The table lists basal-plane Drude plasma energy and shear modulus for 11 crystals that contain tantalum, all computed with PBEsol in the unnamed plane-wave code.

```
crystal            basal-plane Drude plasma energy (eV)  shear modulus (GPa)
HfTaCu2 (P-6m2)                                     4.6                   38
TiTaAl2 (I4/mmm)                                    4.9                   74
TiTaMo2 (P4mm)                                      6.9                   79
TaWGe (I4mm)                                        5.2                   81
Ta2AlRu3 (P4/mmm)                                   4.8                   89
TaAs2 (I4/mmm)                                      8.4                   92
TiTaMoP3 (P3m1)                                     1.7                  114
TaAl2Ru3 (P4/mmm)                                   5.0                  124
HfTa2CN2 (P3m1)                                     8.2                  174
Ta2WN3 (P-6m2)                                      4.8                  210
Ta2MoC3 (P-3m1)                                     6.3                  211
```

TaAs2 has the highest basal-plane Drude plasma energy (8.4 eV), TiTaMoP3 the lowest (1.7 eV). In this set, the shear modulus shows no clear trend with the basal-plane Drude plasma energy.